For a first look at aluminium-doped crystals that contain sulfur, the table shows the change in volume per atom and maximum gap near the Fermi level of 12 of them, as calculated with PBE in GPAW.

```
crystal,crystal structure,defect,change in volume (%),max. gap near the Fermi level (eV)
ZnS,P6_3mc,"Al-doped, cell of 36 atoms",1.58,1.79
MgZn2CdS4,R3m,"Al-doped, cell of 32 atoms",1.28,1.58
Zn2SeS,P6_3mc,"Al-doped, cell of 32 atoms",1.57,1.30
CdZnS2,P3m1,"Al-doped, cell of 36 atoms",1.21,1.27
Zn6SeS5,P3m1,"Al-doped, cell of 36 atoms",1.51,1.27
ZnCd3S4,P-43m,"Al-doped, cell of 32 atoms",1.13,1.21
ZnCd2S3,P3m1,"Al-doped, cell of 24 atoms",1.69,1.05
ZnCdSeS,P3m1,"Al-doped, cell of 32 atoms",-0.45,0.95
Cd3SeS2,P3m1,"Al-doped, cell of 36 atoms",-0.28,0.86
GaInS3,R32,"Al-doped, cell of 30 atoms",-0.54,0.43
Cd2HgSeS2,P3m1,"Al-doped, cell of 24 atoms",-1.01,0.41
Cu2ZnSnS4,I-42m,"Al-doped, cell of 32 atoms",0.63,0.28
```

Of all the crystals in the table, Al-doped ZnS has the largest maximum gap near the Fermi level, 1.79 eV, and Al-doped Cu2ZnSnS4 has the smallest, 0.28 eV. Crystals with a larger maximum gap near the Fermi level mostly have a larger change in volume per atom as well.

Here is one case that does not fit: the maximum gap near the Fermi level is 1.58 eV for Al-doped MgZn2CdS4 and 1.05 eV for Al-doped ZnCd2S3, while the change in volume per atom is 1.28 % for Al-doped MgZn2CdS4 and 1.69 % for Al-doped ZnCd2S3, so Al-doped MgZn2CdS4 has the smaller change in volume per atom of the two. We find the same kind of exception for Al-doped ZnCdSeS and Al-doped Cu2ZnSnS4. With 0.95 eV, Al-doped ZnCdSeS has the larger maximum gap near the Fermi level, while Al-doped Cu2ZnSnS4 has 0.28 eV. The change in volume per atom of Al-doped ZnCdSeS, however, is smaller: -0.45 % against 0.63 % for Al-doped Cu2ZnSnS4. If you take only the 9 crystals that contain zinc, their maximum gap near the Fermi level averages 1.19 eV, compared with 0.57 eV for the rest.